Data on crystals of space group F-43m that contain platinum: density of states near the Fermi level and Fermi velocity

This table collects calculated density of states near the Fermi level and Fermi velocity for 8 crystals of space group F-43m that contain platinum, obtained with r2SCAN as implemented in VASP. Structural relaxation preceded the calculations and was done with PBEsol. The mean atomic mass is not a result of the calculations but follows directly from the formula.

| crystal | mean atomic mass (u) | DOS within 0.2 eV of the Fermi level (states/eV per atom) | mean Fermi velocity (×10⁵ m/s) |
|---|---|---|---|
| ZrHfAlPt | 122.9 | 1.491 | 2.5 |
| MnGaNiPt | 94.6 | 0.599 | 5.1 |
| FePd2Pt | 115.9 | 0.591 | 3.4 |
| Li2GaPt | 69.7 | 0.323 | 9.0 |
| CuAgPtSn | 121.3 | 0.300 | 10.9 |
| ZnGaAgPt | 109.5 | 0.294 | 11.1 |
| MgGaAgPt | 99.2 | 0.291 | 11.2 |
| LiMgPtSn | 86.3 | 0.257 | 10.2 |

Crystals with a higher density of states near the Fermi level mostly have a lower Fermi velocity. One case against the tendency: ZnGaAgPt, with a higher density of states near the Fermi level than LiMgPtSn (0.294 states/eV per atom against 0.257 states/eV per atom), has a Fermi velocity of 11.1 ×10⁵ m/s, which is higher than the 10.2 ×10⁵ m/s of LiMgPtSn.

Taking only the 3 crystals that contain silver, the mean Fermi velocity comes to 11.1 ×10⁵ m/s. The remaining crystals give 6.0 ×10⁵ m/s. For Fermi velocity, the extremes are MgGaAgPt with 11.2 ×10⁵ m/s and ZrHfAlPt with 2.5 ×10⁵ m/s.